Results for films with (010) faces: electron affinity, minimum direct gap and mean nearest-neighbour distance

I used VASP with r2SCAN to calculate the electron affinity, minimum direct gap and mean nearest-neighbour distance for 12 films with (010) faces. The table gives the values I obtained.

| crystal | crystal structure | film | electron affinity (eV) | minimum direct gap (eV) | mean nearest-neighbour distance (Å) |
|---|---|---|---|---|---|
| Al2InSb3(010) | Imm2 | 13.5 Å | 4.07 | 1.5 | 2.690 |
| Ag2S(010) | Cmcm | 13.9 Å | 4.40 | 1.7 | 2.422 |
| Si2SnN4(010) | P2_1/m | 4.6 Å | 5.63 | 0.3 | 1.726 |
| ZrHfO4(010) | Pc | 5.0 Å | 3.58 | 4.0 | 2.001 |
| OsP2(010) | Pnnm | 17.7 Å | 4.87 | 0.8 | 2.259 |
| SiO2(010) | Cc | 8.7 Å | 4.34 | 2.4 | 1.569 |
| Al2GaSb2As(010) | Imm2 | 19.1 Å | 4.24 | 1.0 | 2.532 |
| InAlN2(010) | Pna2_1 | 10.0 Å | 4.02 | 1.6 | 1.915 |
| BaSnS2(010) | P2_1/c | 12.1 Å | 1.72 | 2.4 | 2.693 |
| GaIn3Sb2As2(010) | Cm | 6.6 Å | 4.43 | 0.8 | 2.601 |
| HfO2(010) | P2_1/c | 5.2 Å | 1.61 | 2.4 | 1.962 |
| Al2AsN(010) | Cm | 7.1 Å | 3.69 | 0.9 | 1.983 |

- At the top of the range for minimum direct gap is ZrHfO4(010) with 4.0 eV, and at the bottom is Si2SnN4(010) with 0.3 eV.
- The minimum direct gap and the electron affinity mostly move in opposite directions: when the minimum direct gap is larger, the electron affinity is usually smaller.
- For Ag2S(010) and Al2AsN(010), the relation is reversed. The minimum direct gap of Ag2S(010) is larger (1.7 eV against 0.9 eV), but its electron affinity is larger (4.40 eV against 3.69 eV).
- SiO2(010) is another exception: its minimum direct gap is larger than that of InAlN2(010) (2.4 eV against 1.6 eV), but its electron affinity is larger (4.34 eV against 4.02 eV).
- I split the table into the 3 crystals that contain oxygen and the rest. The first group has a mean minimum direct gap of 2.9 eV, the second one of 1.2 eV.